Below are the calculated mean nearest-neighbour distance, surface energy and minimum direct gap of 8 films with (110) faces. The calculations used PBE as implemented in VASP.

| crystal | crystal structure | film | mean nearest-neighbour distance (Å) | surface energy (J/m²) | minimum direct gap (eV) |
|---|---|---|---|---|---|
| HfC(110) | zinc blende | 3.6 Å | 2.0636 | 1.91 | 0.7 |
| YNbO4(110) | C2/c | 4.8 Å | 1.9346 | 0.90 | 3.9 |
| GeSnO4(110) | I4_1md | 9.4 Å | 1.9111 | 0.81 | 1.5 |
| AlAs(110) | zinc blende | 8.1 Å | 2.4564 | 0.70 | 1.7 |
| CdO(110) | zinc blende | 7.3 Å | 2.1604 | 0.69 | 0.7 |
| InP(110) | zinc blende | 6.2 Å | 2.5586 | 0.62 | 1.2 |
| ZnBeSe2(110) | I-42d | 7.8 Å | 2.2587 | 0.38 | 2.7 |
| PbTe(110) | rock salt | 18.6 Å | 3.1192 | 0.26 | 0.9 |

The mean nearest-neighbour distance ranges from 1.9111 Å for GeSnO4(110) to 3.1192 Å for PbTe(110). Crystals with a higher surface energy tend to have a smaller mean nearest-neighbour distance, though not in every case. The tendency does not hold for HfC(110) and GeSnO4(110). Although the surface energy of HfC(110) is higher (1.91 J/m² compared with 0.81 J/m²), its mean nearest-neighbour distance of 2.0636 Å is larger than the 1.9111 Å of GeSnO4(110).